The band gaps given here for 8 crystals of space group Fm-3m that contain niobium were obtained by calculation, with WC as the method and FLEUR as the code. Before these calculations, the crystal structures had been relaxed with a different method, PBE. The mean atomic mass listed here is derived from the formula, not computed by the workflow.

| crystal | mean atomic mass (u) | band gap (eV) |
|---|---|---|
| Ba2YNbO6 | 55.2 | 2.961 |
| Li2TaNbO6 | 38.4 | 1.934 |
| Na2TaNbO6 | 41.6 | 1.884 |
| K2TaNbO6 | 44.8 | 1.745 |
| Rb2TaNbO6 | 54.1 | 1.669 |
| TaNb3 | 114.9 | 0.000 |
| ZrNbF6 | 37.3 | 0.000 |
| Ta3Nb | 158.9 | 0.000 |

Within this set of crystals, the mean atomic mass does not depend on the band gap in any evident manner. The series Li2TaNbO6 1.934 eV, Na2TaNbO6 1.884 eV, K2TaNbO6 1.745 eV, Rb2TaNbO6 1.669 eV differs in a single element that descends one group, and along it the band gap goes down each time.

Calculations of this kind do not show whether all of these crystals can be made, and some of them exist only on paper.